## Table of maximum zone-centre phonon frequency without LO shift, volume per atom and minimum optical phonon frequency for crystals of space group Im-3m

Below are the maximum zone-centre phonon frequency without LO shift, volume per atom and minimum optical phonon frequency for 6 crystals of space group Im-3m. All values were calculated with PBEsol using VASP 6.6.1.

```
crystal   max. phonon at Γ, no LO shift (cm⁻¹)  volume per atom (Å³)  min. optical phonon at Γ (cm⁻¹)
Cs3RbI4                                     71                44.935                               25
Cs3RbBr4                                    87                37.373                               33
Rb4Br3Cl                                    99                32.802                               25
Co3Cu5                                     290                10.985                              -83
Zn4Ni                                      317                16.084                              -39
Al5Co3                                     504                12.194                              -69
```

A larger volume per atom mostly goes with a higher minimum optical phonon frequency in this table. The tendency does not hold for Cs3RbI4 and Cs3RbBr4: Cs3RbI4 has the larger volume per atom, 44.935 Å³ against 37.373 Å³, but a lower minimum optical phonon frequency, 25 cm⁻¹ against 33 cm⁻¹.

Splitting the table, the 3 crystals that contain rubidium give a mean volume per atom of 38.370 Å³ and the remaining ones 13.088 Å³. The volume per atom ranges from 10.985 Å³ for Co3Cu5 to 44.935 Å³ for Cs3RbI4. A reminder for the table of phonon frequencies: imaginary frequencies are written as negative numbers, and their presence means the structure is unstable in this form.